I calculated the ionisation energy and minimum direct gap of 11 films with (11-20) faces with PBE in GPAW. The results are in the table. The structures used here were relaxed beforehand with PBEsol.

| crystal | crystal structure | film | ionisation energy (eV) | minimum direct gap (eV) |
|---|---|---|---|---|
| BaPbS2(11-20) | R-3m | 6.5 Å | 3.5 | 0.57 |
| AlIn2Sb2As(11-20) | P3m1 | 4.4 Å | 4.8 | 1.59 |
| GaInSb2(11-20) | P3m1 | 4.5 Å | 4.9 | 1.34 |
| Hg2TeS(11-20) | P3m1 | 8.8 Å | 5.2 | 0.93 |
| Cd2PI(11-20) | P3m1 | 6.5 Å | 5.3 | 1.55 |
| Al3InN4(11-20) | P3m1 | 8.0 Å | 5.3 | 1.43 |
| MgHg2SeS2(11-20) | P3m1 | 6.3 Å | 5.6 | 1.41 |
| HgS(11-20) | wurtzite | 4.2 Å | 5.6 | 1.51 |
| MgZnSe2(11-20) | P3m1 | 6.1 Å | 5.9 | 2.54 |
| MgZnS2(11-20) | R3m | 5.8 Å | 6.1 | 2.84 |
| Na3YCl6(11-20) | R-3 | 7.0 Å | 7.1 | 4.60 |

Na3YCl6(11-20) has the largest minimum direct gap in the table (4.60 eV). The smallest minimum direct gap belongs to BaPbS2(11-20) (0.57 eV). In most cases, the crystal with the larger minimum direct gap also has the higher ionisation energy. An exception is AlIn2Sb2As(11-20): its minimum direct gap is larger than that of MgHg2SeS2(11-20) (1.59 eV against 1.41 eV), yet its ionisation energy is lower (4.8 eV against 5.6 eV).